## The shortest interatomic distance and density of crystals of space group P-6m2 from calculation

We calculated the shortest interatomic distance and density of 8 crystals of space group P-6m2 with PBEsol, using the unnamed code, and collected the results in the table below. The mean atomic mass in the table was obtained directly from the formula and not from the calculations.

| crystal | shortest distance (Å) | density (g/cm³) | mean atomic mass (u) |
|---|---|---|---|
| TaP | 2.52 | 11.4 | 106.0 |
| Ti2InB2 | 1.76 | 6.1 | 46.4 |
| WN | 2.18 | 16.3 | 98.9 |
| WC | 2.19 | 15.8 | 97.9 |
| MoN | 2.17 | 9.2 | 55.0 |
| TaN | 2.22 | 15.2 | 97.5 |
| MoP | 2.44 | 7.5 | 63.5 |
| VN | 2.04 | 6.5 | 32.5 |

Across the table, the density and the mean atomic mass mostly increased together. The comparison of WC with TaP ran counter to this: a density of 15.8 g/cm³ against 11.4 g/cm³ came with a mean atomic mass of 97.9 u against 106.0 u, so the mean atomic mass of WC was lower. TaP had heavier atoms than WC but was nevertheless less dense. The reason was the volume per atom, which was 15.5 Å³ for TaP and 10.3 Å³ for WC. Density being mean atomic mass over volume per atom, the larger volume outweighed the heavier atoms.